For 11 crystals that contain ruthenium, the net spin moment per atom and density of states near the Fermi level were calculated with PBEsol in FLEUR MaX-R8.1. The results follow. All structures had been relaxed with PBE before these calculations.

| crystal | structure | net moment per atom (μB) | DOS within 0.2 eV of the Fermi level (states/eV per atom) |
|---|---|---|---|
| Co3Ru | Cu3Au type | 0.86 | 1.6 |
| Fe2NiRu | P4/mmm | 1.66 | 1.7 |
| Hf2RuSiN4 | Pmmm | 0.05 | 0.5 |
| MnNi3Pt3Ru | P4mm | 0.87 | 1.4 |
| RuPbO3 | R3m | 0.31 | 0.6 |
| PdRuGe | P4/nmm | 0.00 | 1.3 |
| Ba2TiRuO6 | Fm-3m | 0.20 | 0.3 |
| La2AlRuO6 | P4/mmm | 0.00 | 0.4 |
| Fe5Pt2Ru | Cmmm | 1.61 | 1.4 |
| AlNi6Ru | P4/mmm | 0.40 | 1.2 |
| Ru4SiGe | P-6m2 | 0.22 | 1.4 |

Fe2NiRu shows the highest density of states near the Fermi level of the set, 1.7 states/eV per atom, and Ba2TiRuO6 the lowest, 0.3 states/eV per atom. Where the density of states near the Fermi level is higher, the net spin moment per atom is mostly larger too. PdRuGe and Ba2TiRuO6 depart from this. PdRuGe has the higher density of states near the Fermi level (1.3 states/eV per atom against 0.3 states/eV per atom), yet its net spin moment per atom is smaller (0.00 μB against 0.20 μB). Co3Ru and Fe5Pt2Ru form a further exception. Although Co3Ru has a higher density of states near the Fermi level (1.6 states/eV per atom, compared with 1.4 states/eV per atom for Fe5Pt2Ru), its net spin moment per atom is smaller: 0.86 μB, compared with 1.61 μB. For the 3 entries that contain oxygen, the mean density of states near the Fermi level comes to 0.4 states/eV per atom. For the rest it is 1.3 states/eV per atom.